Basal-plane Drude plasma energy, c-axis product of resistivity and mean free path and mean nearest-neighbour distance for crystals of space group P4/mmm

For this exercise, 15 crystals of space group P4/mmm were calculated with r2SCAN in the unnamed code, and the table gives their basal-plane Drude plasma energy, c-axis product of resistivity and mean free path and mean nearest-neighbour distance. Keep in mind that the mean atomic mass needs no calculation of this kind, since the formula alone fixes it.

```
crystal   basal-plane Drude plasma energy (eV)  mean atomic mass (u)  c-axis product of resistivity and mean free path (×10⁻¹⁶ Ω m²)  mean nearest-neighbour distance (Å)
PtRh                                      9.03                   149                                                           3.211                               2.7359
PdPt                                      7.81                   151                                                           4.521                               2.7697
TaNb                                      8.28                   137                                                           5.839                               2.8603
TiNb2Ru3                                  5.43                    89                                                           6.986                               2.6929
AuPdSn4                                   6.82                   130                                                          10.836                               2.8355
MgTiPt2                                   4.28                   116                                                          10.894                               2.7441
Zr2Hf2O                                   4.70                   111                                                          11.074                               2.4406
Al5Ag                                    10.51                    40                                                          11.151                               2.8208
Sc2GaCu                                   4.49                    56                                                          11.393                               2.8547
AlCuPd2                                   4.29                    76                                                          12.390                               2.6283
Zr2TiZn                                   4.46                    74                                                          12.748                               2.9415
Al2CuRh3                                  5.48                    71                                                          16.604                               2.5438
InMo3                                     3.99                   101                                                          17.822                               2.7464
Sc2AlGa                                   3.74                    47                                                          18.874                               2.9067
TiMoSi4                                   4.90                    43                                                          22.438                               2.6156
```

Looking down the c-axis product of resistivity and mean free path column, the largest value belongs to TiMoSi4 (22.438 ×10⁻¹⁶ Ω m²) and the smallest to PtRh (3.211 ×10⁻¹⁶ Ω m²). Crystals with a larger c-axis product of resistivity and mean free path mostly have a lower mean atomic mass. A case that runs against it is InMo3, whose c-axis product of resistivity and mean free path of 17.822 ×10⁻¹⁶ Ω m² exceeds the 11.151 ×10⁻¹⁶ Ω m² of Al5Ag, while its mean atomic mass of 101 u is higher than the value for Al5Ag, 40 u. Averaged over the 3 crystals that contain platinum, the c-axis product of resistivity and mean free path is 6.209 ×10⁻¹⁶ Ω m², against 13.180 ×10⁻¹⁶ Ω m² for the remaining crystals.